## Crystals that contain sodium, calculated band gap, mean nearest-neighbour distance and formation energy

The table lists the band gap, mean nearest-neighbour distance and formation energy of 9 crystals that contain sodium, as calculated with PBE in the unnamed code. Unlike the other columns, the mean atomic mass follows directly from the formula.

```
crystal       structure  band gap (eV)  mean nearest-neighbour distance (Å)  mean atomic mass (u)  formation energy (eV/atom)
Na3TlTe3          Pm-3m            0.0                                3.156                    94                     -0.5146
NaLi2Cu3Cl6        P31m            1.3                                2.375                    37                     -1.1204
Na4MgTe2BrCl       I4mm            0.6                                2.819                    54                     -1.1485
Na4MnTe2Cl2      I4/mmm            0.0                                2.762                    53                     -0.9958
KNaGe7             P3m1            0.0                                2.814                    63                      0.0381
Na2Pb7            P-3m1            0.0                                3.388                   166                     -0.0225
NaAlHg2As2         Ibam            0.0                                2.689                   100                     -0.1645
NaLiTa2O6           R32            3.0                                2.037                    49                     -2.6496
NaH2ClO            Cmcm            5.0                                1.511                    15                     -1.3475
```

In general, the mean nearest-neighbour distance is larger where the mean atomic mass is higher. An exception is found for NaAlHg2As2 and Na4MgTe2BrCl: the mean atomic mass of NaAlHg2As2 is higher (100 u against 54 u), yet its mean nearest-neighbour distance is smaller (2.689 Å against 2.819 Å). The mean nearest-neighbour distance of Na2Pb7, 3.388 Å, is the largest value in the table. At the other end, 1.511 Å is obtained for NaH2ClO.